## Table of maximum atomic spin moment, density and volume per atom for crystals of four elements

Calculations with r2SCAN in VASP 6.6.1 gave the maximum atomic spin moment, density and volume per atom shown below for 18 crystals of four elements. The mean atomic mass is not a calculated result. It follows from the chemical formula.

```
crystal             mean atomic mass (u)  max. spin moment of an atom (μB)  density (g/cm³)  volume per atom (Å³)
AlNiCu2Ag (Pm)                     64.13                               0.5              8.1                  13.2
MnGaS2I (P2/m)                     63.14                               4.3              4.2                  24.9
MnCr3Co4Ge4 (C2/m)                 61.43                               3.6              8.1                  12.6
HfFe2PbO6 (R32)                    59.34                               4.1              8.4                  11.7
Ba2RuSnO6 (P4/mmm)                 59.04                               1.5              7.2                  13.6
Cs2NaVCl6 (Fm-3m)                  55.25                               1.9              3.3                  27.6
Al2Co3Ni2Cu3 (Pm)                  53.88                               2.0              7.6                  11.7
Ba2MnMoO6 (Fm-3m)                  52.15                               4.5              6.3                  13.7
SrLuFe2O5 (P4/mmm)                 50.47                               3.8              6.9                  12.1
La2ScFeO6 (R-3)                    47.46                               4.1              6.2                  12.7
AlFe2BiO6 (R3)                     44.36                               4.0              6.7                  11.0
SrTiRu2O6 (P4/mmm)                 43.36                               1.1              6.2                  11.6
FeCoNi2B2 (Fmm2)                   42.30                               2.6              8.0                   8.8
Ti2VWO8 (Cmm2)                     38.21                               1.9              5.9                  10.7
HfTi2VO8 (C2/m)                    37.76                               1.0              5.8                  10.8
NaY2FeO6 (R-3)                     35.26                               2.6              5.0                  11.6
ZnFe4NiO8 (R3m)                    33.96                               4.1              5.3                  10.6
TiNbV2O8 (Pm)                      30.89                               1.5              4.8                  10.7
```

The data give no clear link between the maximum atomic spin moment and the volume per atom. For the 4 crystals that contain titanium, the mean maximum atomic spin moment is 1.4 μB, compared with 3.1 μB for the others. Ba2MnMoO6 has the largest maximum atomic spin moment in the table, 4.5 μB, and AlNiCu2Ag the smallest, 0.5 μB.